The values below are density and volume per atom of 13 crystals of three elements, computed with MACE-MPA-0 as implemented in MACE 0.3.16.

```json
[
  {"crystal": "YAl4N5", "structure": "C2/m", "density (g/cm³)": 4.32, "volume per atom (Å³)": 10.27},
  {"crystal": "ZrTa4C5", "structure": "Immm", "density (g/cm³)": 12.65, "volume per atom (Å³)": 11.49},
  {"crystal": "Mn3FeSi4", "structure": "R3", "density (g/cm³)": 5.98, "volume per atom (Å³)": 11.56},
  {"crystal": "V6NiSi", "structure": "P-4m2", "density (g/cm³)": 6.46, "volume per atom (Å³)": 12.60},
  {"crystal": "Si4GeC3", "structure": "Cm", "density (g/cm³)": 3.55, "volume per atom (Å³)": 12.91},
  {"crystal": "NaSbN2", "structure": "R-3m", "density (g/cm³)": 5.55, "volume per atom (Å³)": 12.92},
  {"crystal": "MnRu2Sn", "structure": "Heusler", "density (g/cm³)": 10.22, "volume per atom (Å³)": 15.26},
  {"crystal": "InB5As6", "structure": "Cm", "density (g/cm³)": 5.42, "volume per atom (Å³)": 15.78},
  {"crystal": "Ta2CuAu", "structure": "Pmmm", "density (g/cm³)": 15.90, "volume per atom (Å³)": 16.25},
  {"crystal": "MnAgP", "structure": "P-62m", "density (g/cm³)": 6.52, "volume per atom (Å³)": 16.44},
  {"crystal": "In4AsP3", "structure": "Amm2", "density (g/cm³)": 4.76, "volume per atom (Å³)": 27.36},
  {"crystal": "Ga6Sb5As", "structure": "Cm", "density (g/cm³)": 5.30, "volume per atom (Å³)": 28.79},
  {"crystal": "CsSnI3", "structure": "cubic perovskite", "density (g/cm³)": 4.23, "volume per atom (Å³)": 49.68}
]
```

No clear tendency links the density of these crystals to their volume per atom. The workflow computes density as mean atomic mass over volume per atom. For mass in u and volume in Å³, the factor 1.6605 converts the result to g/cm³.